Below are the density and volume per atom of 6 elemental crystals. None of these numbers comes from experiment. They were all calculated in VASP at the SCAN level.

```
crystal  structure  density (g/cm³)  volume per atom (Å³)
Sb          P4/mmm             6.94                 29.15
Se          P3_121             4.64                 28.24
Sb             fcc             7.58                 26.69
Si            Ia-3             2.56                 18.19
Co             fcc             9.14                 10.71
C          diamond             3.55                  5.62
```

In this table, knowing the volume per atom of a crystal tells you little about its density. The two are not clearly linked. A crystal's density is its mean atomic mass divided by its volume per atom. In u and Å³, the conversion factor to g/cm³ is 1.6605. Which crystal has the highest density? It is Co, at 9.14 g/cm³. The lowest belongs to Si, at 2.56 g/cm³.